For 11 point defects in crystals that contain gallium, the change in volume per atom and distance to the site's neighbours were calculated with r2SCAN using VASP 6.6.1, and the results are collected in the table below.

\begin{tabular}{lrrrr}
\hline
crystal & crystal structure & defect & change in volume (\%) & mean distance to neighbours (Å) \\
\hline
KGa3 & F222 & Pb-doped, cell of 24 atoms & 4.22 & 2.926 \\
Al2GaIn2Sb5 & Imm2 & 20\% Sn & 0.32 & 2.697 \\
Al3GaIn2N6 & P3m1 & Hg-doped, cell of 36 atoms & 2.72 & 2.276 \\
Nb3Ga & Pm-3n & W-doped, cell of 32 atoms & -0.50 & 2.969 \\
Ga4In2As3N3 & Cm & 16.7\% S & 0.05 & 2.531 \\
AlGa3S6 & R3 & Sn-doped, cell of 30 atoms & 2.84 & 2.635 \\
Al4Ga2P3N3 & P3m1 & Te-doped, cell of 48 atoms & 1.96 & 2.552 \\
GaIn2N3 & P3m1 & Sn-doped, cell of 24 atoms & 0.64 & 2.091 \\
GaInAs2 & P-4m2 & Pb-doped, cell of 32 atoms & 2.96 & 2.782 \\
GaAlAs2 & P3m1 & 8.33\% Ge & 0.38 & 2.521 \\
GaInP2 & P-4m2 & 25\% Si & -0.47 & 2.321 \\
\hline
\end{tabular}

There is no evident trend linking the distance to the site's neighbours to the change in volume per atom across these entries. In terms of change in volume per atom, Pb-doped KGa3 (4.22 %) and W-doped Nb3Ga (−0.50 %) mark the two ends of the range.